The table lists the density of states near the Fermi level and net spin moment per atom of 9 films with (001) faces that contain iron, calculated with PBE in GPAW 26.7.0.

| crystal | crystal structure | film | DOS within 0.2 eV of the Fermi level (states/eV per atom) | net moment per atom (μB) |
|---|---|---|---|---|
| Fe2Co(001) | – | 12 Å, Fe at the surface | 0.8 | 2.34 |
| Fe3Ni2(001) | Immm | 13.3 Å | 0.9 | 1.85 |
| Ti2Fe(001) | – | 12 Å, Fe at the surface | 1.7 | 0.67 |
| Fe(001) | – | 10 Å, Fe at the surface | 1.2 | 2.54 |
| Fe5Ru2(001) | – | 10 Å, Ru at the surface | 1.0 | 1.83 |
| MnFeGe2(001) | P2_1 | 4.7 Å | 0.6 | 1.18 |
| Mn2Fe5(001) | – | 10 Å, Mn at the surface | 1.1 | 2.48 |
| Fe2NiW2(001) | – | 7 Å, W at the surface | 1.5 | 0.90 |
| Fe2Ni(001) | I4/mmm | 11.1 Å | 0.9 | 2.02 |

No clear connection between net spin moment per atom and density of states near the Fermi level appears among the crystals listed. At the top of the range of net spin moment per atom is Fe(001) with 2.54 μB. At the bottom is Ti2Fe(001) with 0.67 μB.